### Point defects in crystals that contain magnesium: outward shift of the neighbours, defect formation energy and maximum shift of a host atom

The table below lists the outward shift of the neighbours, defect formation energy and maximum shift of a host atom of 12 point defects in crystals that contain magnesium, all calculated with r2SCAN+D3(BJ)-ATM in the unnamed plane-wave code.

```
crystal      crystal structure                                               defect  mean outward shift of neighbours (Å)  defect formation energy (eV)  max. shift of a host atom (Å)
Mg2BiSb3O12               Cmm2           Mg vacancy (site 1 of 2), cell of 35 atoms                                   0.0                          10.8                           0.09
Sr2MgWO6                  I4/m                         Mg vacancy, cell of 39 atoms                                   0.1                          10.2                           0.12
MgGa2GeN4                  I-4                         Mg vacancy, cell of 39 atoms                                   0.1                           6.9                           0.09
MgZnSi2N4                   Pc                         Mg vacancy, cell of 31 atoms                                   0.1                           6.8                           0.22
MgSiO3                     R3c                  Si-on-Mg antisite, cell of 40 atoms                                   0.1                           6.7                           0.21
Mg5Zn2O7                  C2/m  O vacancy (next to 3 Mg and 3 Zn), cell of 55 atoms                                  -0.1                           5.8                           0.40
Mg2ZnCdO4                 Pmm2            O vacancy (site 2 of 4), cell of 31 atoms                                   0.0                           5.6                           0.35
Mg2Zn4Te5Se               P3m1    Zn-on-Te antisite (site 5 of 5), cell of 36 atoms                                  -0.1                           4.1                           0.08
MgBe2As2                 P-3m1                  Be-on-Mg antisite, cell of 45 atoms                                   0.0                           2.0                           0.11
MgSc                 CsCl type                         Mg vacancy, cell of 31 atoms                                  -0.1                           2.0                           0.09
MgTe                 rock salt                         Mg vacancy, cell of 53 atoms                                   0.1                           1.3                           0.06
MgVO2                     C2/m                          V vacancy, cell of 31 atoms                                   0.1                           0.5                           0.12
```

Knowing the maximum shift of a host atom of a crystal in this set says little about its defect formation energy. The mean maximum shift of a host atom is 0.26 Å among the 4 crystals that contain zinc and 0.11 Å among the remaining ones. The maximum shift of a host atom ranges from 0.06 Å for the Mg vacancy in MgTe to 0.40 Å for the O vacancy in Mg5Zn2O7.

The defect energies are for neutral defects, with atoms exchanged with the pure elements.